Computed electron affinity, ionisation energy and minimum direct gap for films with (010) faces

The following table gives the electron affinity, ionisation energy and minimum direct gap of 12 films with (010) faces, as calculated with HSE06@PBE in GPAW 26.7.0. The calculations used structures that had previously been relaxed with PBE.

```
crystal,crystal structure,film,electron affinity (eV),ionisation energy (eV),minimum direct gap (eV)
MgZn3O4(010),Amm2,11.9 Å,6.1,6.312,0.20
AlGa5P6(010),Cm,5.8 Å,4.8,5.956,1.23
Si7Ge(010),Cmm2,"14.2 Å, H-capped",3.7,4.746,1.34
Ge3TeSeS(010),Cm,8.0 Å,4.0,5.179,1.37
Ga2Te3(010),Cc,19.3 Å,4.1,5.277,1.57
Al2GaAsP2(010),Imm2,11.8 Å,4.0,5.742,2.41
AlGa3As2P2(010),Cm,4.0 Å,3.4,5.946,2.66
ZnGeN2(010),Pna2_1,13.0 Å,4.1,6.960,2.83
Al2Ga2AsP3(010),Cm,3.9 Å,3.5,6.280,2.88
Li2PdO2(010),Immm,7.6 Å,2.7,5.462,3.18
SiGeO4(010),P2_12_12,9.4 Å,3.8,8.744,4.99
CaMgF4(010),Cmmm,14.3 Å,2.1,10.108,8.03
```

Among these crystals, MgZn3O4(010) had the smallest minimum direct gap (0.20 eV) and CaMgF4(010) the largest (8.03 eV). In most cases, a larger electron affinity was accompanied by a smaller minimum direct gap. An exception to this tendency was ZnGeN2(010): its electron affinity was larger than that of Si7Ge(010) (4.1 eV against 3.7 eV), yet its minimum direct gap was larger (2.83 eV against 1.34 eV). SiGeO4(010) and AlGa3As2P2(010) also departed from the tendency: the electron affinity of SiGeO4(010) was larger (3.8 eV compared with 3.4 eV), but its minimum direct gap (4.99 eV) was larger than the minimum direct gap of AlGa3As2P2(010) (2.66 eV).